## Notes on crystals that contain copper: density and volume per atom

Calculations with r2SCAN in VASP give the density and volume per atom of 14 crystals that contain copper. The table collects the results.

| crystal | structure | density (g/cm³) | volume per atom (Å³) |
|---|---|---|---|
| CuAuRe2O8 | I-4 | 8.0 | 13.09 |
| Y2CuAgO4 | P-6m2 | 5.4 | 15.92 |
| LiCu2Ge | Heusler | 6.9 | 12.39 |
| In5Ni4Cu | P4/m | 9.4 | 15.42 |
| NiCuPdSn | F-43m | 10.1 | 14.32 |
| GaCu2AgSe4 | I-42m | 5.8 | 22.35 |
| CaCu2Pt3 | Cmmm | 12.5 | 16.73 |
| Cu2AuSn | Amm2 | 11.5 | 16.01 |
| AlCuAg | I4mm | 7.7 | 14.31 |
| Nb6CoCu | Pm-3 | 8.6 | 16.35 |
| MgZnCu6 | P4/mmm | 7.9 | 12.44 |
| CuAgPt2 | P4/mmm | 15.6 | 14.95 |
| TiNbCu4 | Amm2 | 8.1 | 13.48 |
| VCu3Se2S2 | Cmm2 | 4.7 | 20.57 |

In this table, the density and the volume per atom show no clear relation. We use a simple relation. Density equals mean atomic mass over volume per atom. For mass in u and volume in Å³, a factor of 1.6605 converts the result to g/cm³. Among these crystals, the volume per atom of GaCu2AgSe4 is largest, namely 22.35 Å³. That of LiCu2Ge is smallest, namely 12.39 Å³.